Silver-doped crystals: gap between filled and empty levels and maximum atomic spin moment

For this part of the report, 8 silver-doped crystals were calculated with PBEsol in SIESTA, and their gap between filled and empty levels and maximum atomic spin moment are given in the table. For the geometry, structures that had previously been relaxed with r2SCAN were used.

```
crystal   crystal structure                      defect  gap between filled and empty levels (eV)  max. spin moment of an atom (μB)
SiO2                   Ibam  Ag-doped, cell of 54 atoms                                       0.2                             0.173
Cs2MnTe2               C2/c  Ag-doped, cell of 30 atoms                                       0.0                             4.299
MgZnO2                 P3m1  Ag-doped, cell of 36 atoms                                       0.0                             0.350
MgZn2O3                P3m1  Ag-doped, cell of 48 atoms                                       0.0                             0.294
MgCd3O4                Amm2  Ag-doped, cell of 32 atoms                                       0.1                             0.307
Ca2Br3Cl                 Pm  Ag-doped, cell of 24 atoms                                       0.0                             0.270
Ge2SnO6                  C2  Ag-doped, cell of 36 atoms                                       0.4                             0.307
CaSO4                  Cmcm  Ag-doped, cell of 48 atoms                                       0.1                             0.426
```

At the top end, the maximum atomic spin moment of Ag-doped Cs2MnTe2 was 4.299 μB. At the bottom end was Ag-doped SiO2, with a maximum atomic spin moment of 0.173 μB. Sorting the crystals by gap between filled and empty levels did not bring them into any recognisable order of maximum atomic spin moment.